**Crystals of space group C2 that contain fluorine: lattice parameter a and density**

For 6 crystals of space group C2 that contain fluorine, the lattice parameter a and density were calculated with PET-MAD-S 1.6+D3(BJ), using UPET, and the results are collected in the following table.

\begin{tabular}{lrr}
\hline
crystal & a (Å) & density (g/cm³) \\
\hline
Sc2In2N3F3 & 10.58 & 5.2 \\
Sc2In2Sb3F3 & 11.82 & 4.9 \\
Al4N3F3 & 9.35 & 3.6 \\
Sc2In2P3F3 & 11.58 & 3.9 \\
Sc2In2As3F3 & 11.72 & 4.6 \\
Ti3Br5ClF6 & 8.72 & 3.2 \\
\hline
\end{tabular}

Sc2In2Sb3F3 stands at the upper end of the range, with a lattice parameter a of 11.82 Å, and Ti3Br5ClF6 at the lower end, with 8.72 Å. The density and the lattice parameter a rise together in most cases, though not in every pair of crystals. Sc2In2N3F3 departs from this tendency. Its density is higher than that of Sc2In2As3F3 (5.2 g/cm³ against 4.6 g/cm³), yet its lattice parameter a is smaller (10.58 Å against 11.72 Å).